### Calculated band gaps of crystals that contain caesium

For 7 crystals that contain caesium, the band gaps were calculated with r2SCAN+SOC. The calculations were run in the unnamed plane-wave code, and the results are collected in the table below. The structures were not relaxed at the level used here. They were relaxed beforehand with PBE. The mean atomic mass is not a calculated result. It follows directly from the chemical formula.

\begin{tabular}{lrrr}
\hline
crystal & structure & band gap (eV) & mean atomic mass (u) \\
\hline
Cs2InCuI6 & Fm-3m & 0.00 & 121 \\
CsLaZnTe3 & Cmcm & 1.77 & 120 \\
Cs2LaYZn2Te6 & C2/m & 1.69 & 116 \\
Cs2AlCuI6 & Fm-3m & 0.00 & 112 \\
CsYAg8 & C2/m & 0.00 & 108 \\
Cs2BrCl & R-3m & 4.84 & 95 \\
CsHgF3 & cubic perovskite & 1.12 & 78 \\
\hline
\end{tabular}

There is no discernible relation between the mean atomic mass and the band gap in these data.